For 8 films that contain cobalt, the table gives the mean nearest-neighbour distance, surface energy and maximum atomic spin moment as calculated with PBE in GPAW 26.7.0.

| crystal | crystal structure | film | mean nearest-neighbour distance (Å) | surface energy (J/m²) | max. spin moment of an atom (μB) |
|---|---|---|---|---|---|
| VCo2Sn(110) | Heusler | 6.4 Å | 2.509 | 1.60 | 0.877 |
| BeCo(110) | CsCl type | 7.3 Å | 2.237 | 2.71 | 1.038 |
| Co2RhRu(110) | P4/mmm | 7.4 Å | 2.501 | 2.53 | 1.576 |
| Co2Cu4Ag(100) | C2/m | 10.5 Å | 2.473 | 1.70 | 1.784 |
| Co2Rh(10-10) | CdI2 type | 4.5 Å | 2.423 | 2.25 | 1.957 |
| Fe3Co(010) | Cmmm | 8.1 Å | 2.435 | 2.37 | 2.742 |
| FeCo(100) | C2/m | 12.7 Å | 2.419 | 2.54 | 2.919 |
| MnFe2Co(110) | P4mm | 4.0 Å | 2.400 | 2.46 | 3.617 |

Where the surface energy is higher, the mean nearest-neighbour distance is usually smaller. Co2RhRu(110) goes against this: its surface energy is higher than that of Co2Rh(10-10) (2.53 J/m² against 2.25 J/m²), yet its mean nearest-neighbour distance is larger (2.501 Å against 2.423 Å). The mean nearest-neighbour distance ranges from 2.237 Å for BeCo(110) to 2.509 Å for VCo2Sn(110).